Calculated values of volume per atom and band gap for 20 crystals that contain calcium are collected in the table. The calculations used LDA in SIESTA 5.4.2.

```
crystal             structure  volume per atom (Å³)  band gap (eV)
CaZn3Cu2                 Cmmm                  15.0           0.00
KCaNbWO6                F-43m                  12.1           0.00
CaZn2Sb2                P-3m1                  24.0           0.00
CaCuP                P6_3/mmc                  17.3           0.00
CaCuSeO                  Pmmm                  17.5           0.00
Ca3SeC                  Pm-3m                  22.4           0.00
CaFeO2                 P4/mmm                  10.8           0.00
CaSnTe2                P4/mmm                  30.9           0.25
Ca4SiI4                 P-43m                  39.7           0.52
SrCaSn2O6              P4/mmm                  13.0           1.36
CaSnO3       cubic perovskite                  12.9           1.53
Ca2MgS3                 P-3m1                  20.1           2.20
Ca2SnO4                  Pbam                  12.6           2.79
CaI2                     Pnnm                  37.9           3.09
BaCaZr2O6                Pmm2                  14.0           3.18
CaZr2PbO6               I-42m                  13.1           3.27
Ba3CaZr4O12             P-42m                  13.9           3.40
CaZrO3                 I4/mcm                  12.7           3.61
CaCl2                fluorite                  23.0           4.73
CaMgC2O6                  R-3                  10.2           4.93
```

Comparing the band gap with the volume per atom row by row gives no clear pattern. For the 11 crystals that contain oxygen, the mean volume per atom comes to 13.0 Å³. The other crystals give a mean of 25.6 Å³.